# Calculated density and volume per atom of crystals of two elements

For 8 crystals of two elements we list here the density and volume per atom, which were obtained from calculations with LDA, carried out in VASP. The mean atomic mass is listed alongside the calculated values, although it follows simply from the composition given by the formula.

| crystal | structure | mean atomic mass (u) | density (g/cm³) | volume per atom (Å³) |
|---|---|---|---|---|
| InRh | CsCl type | 109 | 11.4 | 15.8 |
| NbPd2 | Immm | 102 | 11.4 | 14.9 |
| Al2O3 | P1 | 20 | 2.6 | 13.0 |
| PbSb | Cmmm | 164 | 9.9 | 27.6 |
| CdTe | I-4m2 | 120 | 6.1 | 32.9 |
| Ag3O | P-31m | 85 | 9.9 | 14.2 |
| NbCd3 | Cu3Au type | 108 | 9.7 | 18.4 |
| SmO | CsCl type | 83 | 10.5 | 13.2 |

Comparing the mean atomic mass with the volume per atom, one finds that the two mostly rise together, a higher mean atomic mass going with a larger volume per atom in most of the table. The tendency does not hold everywhere. Compared with NbCd3, InRh has the higher mean atomic mass (109 u against 108 u) but a volume per atom that is smaller, 15.8 Å³ against 18.4 Å³. Of the crystals listed, CdTe has the largest volume per atom, 32.9 Å³, and Al2O3 the smallest, at 13.0 Å³. Grouping the crystals shows a mean volume per atom of 13.5 Å³ for the 3 that contain oxygen, set against 21.9 Å³ for all the others.